The band gaps of crystals that contain aluminium

Calculations with HSEsol in VASP 6.6.1 supplied the band gaps of the 11 crystals that contain aluminium shown in the table. Before these calculations, the structures had been relaxed using PBE. The column for mean atomic mass reflects only the formula of each crystal, not any calculated property.

```
crystal,band gap (eV),mean atomic mass (u)
AlIn3As4 (Cm),0.63,84
AlGa2InAs4 (Cm),0.82,73
GaAlSb2 (P-4m2),0.95,85
AlGa2In3As4P2 (C222),0.96,73
GaAlAs2 (P-4m2),1.62,62
Al2AsP (P-4m2),1.87,40
GaAlP2 (P-4m2),2.22,40
SrTiAl2O6 (R32),3.02,29
ScAlIn2O6 (P-6m2),3.53,40
GaAlN2 (P3m1),3.97,31
ScAlN2 (Pna2_1),4.35,25
```

Among the crystals listed, ScAlN2 has the largest band gap, at 4.35 eV, and AlIn3As4 the smallest band gap, at 0.63 eV. Where the mean atomic mass is higher, the band gap is usually smaller. One departure from the trend concerns GaAlSb2 and AlIn3As4. The mean atomic mass is 85 u for GaAlSb2 and 84 u for AlIn3As4, while the band gap is 0.95 eV and 0.63 eV respectively, so the band gap of GaAlSb2 is larger. Along the series GaAlP2 2.22 eV, GaAlAs2 1.62 eV, GaAlSb2 0.95 eV, in which a single element descends one group, each step gives a lower value of the band gap.